For 13 crystals that contain zirconium we calculated the volume per atom and density with PBE, using the unnamed plane-wave code, and the results are collected in the table below. The column of mean atomic masses is derived from the formulas, not from the calculations. Volumes from PBE tend to be slightly larger than measured ones, which makes the densities slightly too low.

| crystal | structure | volume per atom (Å³) | density (g/cm³) | mean atomic mass (u) |
|---|---|---|---|---|
| ZrSi3O8 | C2 | 18.3 | 2.30 | 25.29 |
| ZrSi6 | Pm-3m | 26.6 | 2.31 | 37.10 |
| Sc2ZrN3 | P6/mmm | 13.3 | 4.65 | 37.19 |
| ZrB2 | P6/mmm | 10.3 | 6.07 | 37.61 |
| ZrN2 | P4_2/nmc | 11.3 | 5.83 | 39.75 |
| ZrF2 | I4_1/amd | 13.0 | 5.52 | 43.07 |
| NaZr | CsCl type | 24.4 | 3.89 | 57.11 |
| Zr2Zn2N | P-3m1 | 16.4 | 6.63 | 65.44 |
| ZrTa3N4 | P-6m2 | 11.3 | 12.70 | 86.26 |
| ZrPb2O3 | P6/mmm | 22.0 | 6.96 | 92.27 |
| ZrPd3Ge2 | P-6m2 | 17.9 | 8.59 | 92.62 |
| Zr2WGe2 | R-3m | 22.2 | 7.66 | 102.31 |
| ZrNbTe3 | P2_1/m | 26.4 | 7.14 | 113.39 |

Of all the crystals listed, ZrTa3N4 has the highest density (12.70 g/cm³) and ZrSi3O8 the lowest (2.30 g/cm³). On the whole, crystals with a higher mean atomic mass also tend to have a higher density, although the trend is not without exceptions. A counterexample is NaZr, whose mean atomic mass (57.11 u) is higher than that of ZrB2 (37.61 u) but whose density (3.89 g/cm³) is lower than the value for ZrB2 (6.07 g/cm³). The lower density of NaZr compared with ZrB2 comes from its larger volume per atom, 24.4 Å³ against 10.3 Å³. Since density is mean atomic mass over volume per atom, this more than makes up for the heavier atoms of NaZr. ZrNbTe3 and ZrTa3N4 also go against the tendency: ZrNbTe3 has the higher mean atomic mass (113.39 u against 86.26 u), yet its density is lower than that of ZrTa3N4 (7.14 g/cm³ against 12.70 g/cm³). Density is the mean atomic mass divided by the volume per atom, and this explains why ZrNbTe3 is less dense than ZrTa3N4 despite its heavier atoms: each atom takes up more room, 26.4 Å³ compared with 11.3 Å³.